The minimum direct gaps given here for 12 crystals of three elements are results of LDA calculations carried out with GPAW. Relaxation of the crystal structures had been carried out with PBE in advance. Mean atomic masses are taken from the chemical formula and are not results of the calculations.

| crystal | minimum direct gap (eV) | mean atomic mass (u) |
|---|---|---|
| Hf5SiN8 (I-4) | 1.75 | 73.8 |
| YAl4N5 (Immm) | 1.75 | 26.7 |
| HfWO5 (Pmm2) | 0.24 | 63.2 |
| HfSiO4 (I4_1/amd) | 5.33 | 45.1 |
| Al3BiO6 (Pm) | 0.57 | 38.6 |
| HfTiO4 (P2_1/m) | 2.80 | 48.4 |
| LiCoO2 (R-3m) | 0.86 | 24.5 |
| TaAlO4 (I4_1/a) | 3.47 | 45.3 |
| TiPtSi (half-Heusler) | 1.71 | 90.3 |
| Si2SnO6 (C2/c) | 2.74 | 30.1 |
| GaHO2 (P2_13) | 2.32 | 25.7 |
| ZnHgF4 (I4_1/amd) | 1.44 | 57.0 |

For these crystals, the mean atomic mass shows no clear dependence on the minimum direct gap. A minimum direct gap of 5.33 eV is calculated for HfSiO4, the largest value in the table. The smallest, 0.24 eV, belongs to HfWO5.